Results for crystals with the rock-salt structure: mean nearest-neighbour distance and density

This table holds calculated mean nearest-neighbour distance and density for 17 crystals with the rock-salt structure. The calculations used rSCAN and were run in GPAW. The mean atomic mass column is derived from the formulas, not from the calculations.

\begin{tabular}{lrrr}
\hline
crystal & mean nearest-neighbour distance (Å) & mean atomic mass (u) & density (g/cm³) \\
\hline
NbN & 2.198 & 53.46 & 8.363 \\
ScN & 2.245 & 29.48 & 4.327 \\
LuS & 2.680 & 103.52 & 8.927 \\
AlP & 2.521 & 28.98 & 3.003 \\
LiI & 3.017 & 66.92 & 4.048 \\
LiCl & 2.556 & 21.20 & 2.109 \\
SrTe & 3.350 & 107.61 & 4.751 \\
KBr & 3.289 & 59.50 & 2.776 \\
HfN & 2.261 & 96.25 & 13.823 \\
YS & 2.759 & 60.48 & 4.781 \\
PbTe & 3.266 & 167.40 & 7.977 \\
LiBr & 2.744 & 43.42 & 3.491 \\
LiF & 2.007 & 12.97 & 2.662 \\
AlAs & 2.629 & 50.95 & 4.656 \\
ZnTe & 2.861 & 96.49 & 6.845 \\
MgSe & 2.735 & 51.64 & 4.191 \\
SnTe & 3.188 & 123.16 & 6.310 \\
\hline
\end{tabular}

At the top of the mean nearest-neighbour distance range is SrTe with 3.350 Å, and at the bottom is LiF with 2.007 Å. The mean nearest-neighbour distance and the mean atomic mass tend to move together in this set: crystals with a larger mean nearest-neighbour distance usually have a higher mean atomic mass. The tendency does not hold for LiBr and HfN. With 2.744 Å against 2.261 Å, LiBr has the larger mean nearest-neighbour distance, but its mean atomic mass, 43.42 u, is lower than that of HfN, 96.25 u.